**Calculated band gap and effective hole mass of crystals that contain magnesium**

We calculated the band gap and effective hole mass of 12 crystals that contain magnesium with PBE+D3(BJ) in CP2K 2026.2 and list the results below. Geometries come from a separate, earlier relaxation with PBE.

| crystal | structure | band gap (eV) | hole mass (mₑ) |
|---|---|---|---|
| MgZn2Cd3O6 | Cm | 0.37 | 0.301 |
| Mg2ZnCd4HgTe8 | Imm2 | 0.59 | 0.150 |
| MgCd4Se5 | R3m | 0.71 | 0.217 |
| MgZn4CdO6 | Cm | 0.74 | 0.475 |
| MgZn2CdTe4 | Cm | 1.06 | 0.206 |
| Mg3CdTe2Se2 | Cmm2 | 1.31 | 0.326 |
| MgCdSn2O6 | R3 | 1.58 | 2.316 |
| Ca2MgZn3O6 | R3 | 1.71 | 2.739 |
| Mg3ZnO4 | Pmmm | 2.68 | 1.443 |
| Mg4SiSnO8 | F-43m | 3.07 | 3.122 |
| Mg3Al2S6 | Pnnm | 3.38 | 0.999 |
| Li6MgO4 | P6_3mc | 4.23 | 1.484 |

No crystal in the table exceeds Li6MgO4 in band gap, at 4.23 eV, and none falls below MgZn2Cd3O6, at 0.37 eV. Ordered by band gap, the crystals fall roughly into the same order of effective hole mass. The trend does not hold for Mg3Al2S6 relative to MgCdSn2O6. The band gap is larger for Mg3Al2S6 (3.38 eV) than for MgCdSn2O6 (1.58 eV), while the effective hole mass is smaller for Mg3Al2S6 (0.999 mₑ) than for MgCdSn2O6 (2.316 mₑ). A further exception is MgZn2CdTe4, which has a larger band gap than MgZn2Cd3O6 (1.06 eV against 0.37 eV) but a smaller effective hole mass (0.206 mₑ against 0.301 mₑ). The 7 crystals that contain cadmium have a mean band gap of 0.91 eV, the others one of 3.01 eV.